Computed values of longitudinal speed of sound, maximum zone-centre phonon frequency without LO shift and shear modulus in crystals that contain germanium

SevenNet 0.13.0 was used with SevenNet-l3i5 to calculate longitudinal speed of sound, maximum zone-centre phonon frequency without LO shift and shear modulus. The calculations cover 10 crystals that contain germanium. The table below gives the results.

```
crystal,longitudinal speed of sound (km/s),"max. phonon at Γ, no LO shift (cm⁻¹)",shear modulus (GPa)
Pd2Pt2GeSn (Pmmm),3.572,210.5,24
VWGe (I4mm),4.446,222.6,43
Si3Ge7 (Imm2),5.280,350.9,35
CoIrSiGe (P2_1),4.540,414.7,46
Si3Ge7 (R3m),5.179,417.4,34
GeSb2O6 (R3),4.323,677.4,29
NbGeC2 (P3m1),6.744,699.7,67
SiGeSn2O8 (Pmmm),7.698,801.8,111
ZrHfGe2O8 (Cm),6.355,840.3,52
Mg2SiGeO6 (Cc),6.897,977.4,52
```

- For Mg2SiGeO6, the maximum zone-centre phonon frequency without LO shift is 977.4 cm⁻¹. No other crystal in the table reaches this value. At the other end, Pd2Pt2GeSn has the lowest maximum zone-centre phonon frequency without LO shift, 210.5 cm⁻¹.
- Crystals with a higher longitudinal speed of sound mostly have a higher maximum zone-centre phonon frequency without LO shift as well.
- The tendency does not hold for every pair. For Si3Ge7 (Imm2), the longitudinal speed of sound is higher than for GeSb2O6 (5.280 km/s and 4.323 km/s), but the maximum zone-centre phonon frequency without LO shift is lower (350.9 cm⁻¹ and 677.4 cm⁻¹).
- The 4 crystals that contain oxygen have a mean maximum zone-centre phonon frequency without LO shift of 824.2 cm⁻¹. The other crystals have a mean maximum zone-centre phonon frequency without LO shift of 386.0 cm⁻¹.